### Calculated formation energy, mean nearest-neighbour distance and density of crystals of space group C2/m that contain silicon

For 17 crystals of space group C2/m that contain silicon, the formation energy, mean nearest-neighbour distance and density were calculated with PBEsol using the unnamed plane-wave code and are given below. The mean atomic mass listed in the table is obtained from the formula alone.

\begin{tabular}{lrrrr}
\hline
crystal & formation energy (eV/atom) & mean nearest-neighbour distance (Å) & mean atomic mass (u) & density (g/cm³) \\
\hline
Ta8Nb2Si5 & -0.0322 & 2.5449 & 118.26 & 11.4 \\
WSiGe & -0.2264 & 2.6089 & 94.85 & 11.1 \\
PdPt3Si8 & -0.4517 & 2.3879 & 76.36 & 8.1 \\
Co3Ir2Si10 & -0.5544 & 2.2992 & 56.14 & 6.9 \\
Co3Pt2Si10 & -0.5591 & 2.3016 & 56.52 & 6.8 \\
HfTiSi4 & -0.6533 & 2.5097 & 56.45 & 6.3 \\
HfSiO4 & -3.0587 & 1.7491 & 45.10 & 6.3 \\
Co3IrSi8 & -0.5623 & 2.3032 & 49.47 & 6.3 \\
Zr2Ti2SiGe & -0.7029 & 2.6342 & 63.15 & 6.0 \\
CaZrCo4Si4 & -0.7660 & 2.3527 & 47.94 & 5.8 \\
Co3PdSi8 & -0.5213 & 2.2987 & 42.32 & 5.3 \\
In2Si2O7 & -2.3155 & 1.7219 & 36.16 & 5.0 \\
ZrSi4GeN8 & -0.8064 & 1.8503 & 27.73 & 4.8 \\
Sc2Ga2SiO8 & -2.6351 & 1.8807 & 29.65 & 4.6 \\
SiGeC & 0.3610 & 1.8345 & 37.58 & 4.4 \\
YScSi2O7 & -3.2766 & 1.7287 & 27.46 & 3.8 \\
Sc2Si2O7 & -3.2473 & 1.7127 & 23.46 & 3.4 \\
\hline
\end{tabular}

A higher mean atomic mass is in general accompanied by a higher density. The tendency is not followed by Zr2Ti2SiGe and Co3Ir2Si10. Although the mean atomic mass of Zr2Ti2SiGe is higher (63.15 u against 56.14 u), its density is lower than that of Co3Ir2Si10 (6.0 g/cm³ against 6.9 g/cm³).

Although the atoms of Zr2Ti2SiGe are heavier on average than those of Co3Ir2Si10, Zr2Ti2SiGe is the less dense of the two. This is because its atoms take up more room, with a volume per atom of 17.6 Å³ compared with 13.5 Å³. A mean density of 3.9 g/cm³ is found for the 3 crystals that contain scandium. The others average 6.8 g/cm³.